The table below lists 13 crystals that contain hafnium with their formation energy, mean nearest-neighbour distance and minimum direct gap, all calculated with WC in SIESTA 5.4.2.

```
crystal	structure	formation energy (eV/atom)	mean nearest-neighbour distance (Å)	minimum direct gap (eV)
Sr2HfPbO6	I4/m	-2.7664	2.175	2.059
Sr2HfTiO6	I4/m	-3.5753	2.097	2.743
HfPbO3	cubic perovskite	-2.6869	2.228	2.377
HfPbO3	Amm2	-2.7006	2.122	2.660
HfSi2SnO8	I-4m2	-2.7582	1.720	2.493
Ba2ZrHfO6	P4/mmm	-3.5476	2.256	3.403
Zr2HfTiS8	P-42m	-1.5083	2.441	0.562
HfO2	P2_1/c	-3.6992	2.070	3.990
HfSi2GeO8	I-4m2	-2.6211	1.706	1.284
HfTiPb2O6	Amm2	-2.5913	2.041	2.583
Zr2HfSiO8	Cm	-3.2707	1.923	3.557
HfWO5	I4mm	-2.6930	1.865	1.393
HfWO5	Pmm2	-2.6569	1.894	0.194
```

Sorting by mean nearest-neighbour distance does not put the minimum direct gap in any recognizable order. Zr2HfSiO8 and HfWO5 (Pmm2) have nearly the same mean nearest-neighbour distance (1.923 Å and 1.894 Å), but clearly different minimum direct gaps: 3.557 eV and 0.194 eV.